Calculated densities of states near the Fermi level for crystals of two elements

The densities of states near the Fermi level shown here were obtained from revTPSS calculations in VASP 6.6.1 for 11 crystals of two elements. The crystal structures used here had been relaxed beforehand with r2SCAN. No calculation was needed for the mean atomic mass, as it was obtained from the formula of each crystal.

```
crystal,mean atomic mass (u),DOS within 0.2 eV of the Fermi level (states/eV per atom)
VO2 (I4_1/amd),28,0.488
Mg2Ni (antifluorite),36,0.391
Cr2B (I4/mcm),38,0.837
Mg2Ge (P-62m),40,0.224
Co2Si (P6_3/mmc),49,0.798
NbNi3 (Pmmn),67,0.654
LaCu5 (P6/mmm),76,0.699
AlMo3 (Pm-3n),79,0.440
Cu5Pt (Cmmm),85,0.313
Pd2Ge (P6_3/mmc),95,0.522
Ta2Rh (I4/mcm),155,0.716
```

Cr2B came out with the highest density of states near the Fermi level, 0.837 states/eV per atom, and Mg2Ge with the lowest density of states near the Fermi level, 0.224 states/eV per atom. Across the table, the mean atomic mass did not follow the density of states near the Fermi level in any clear way.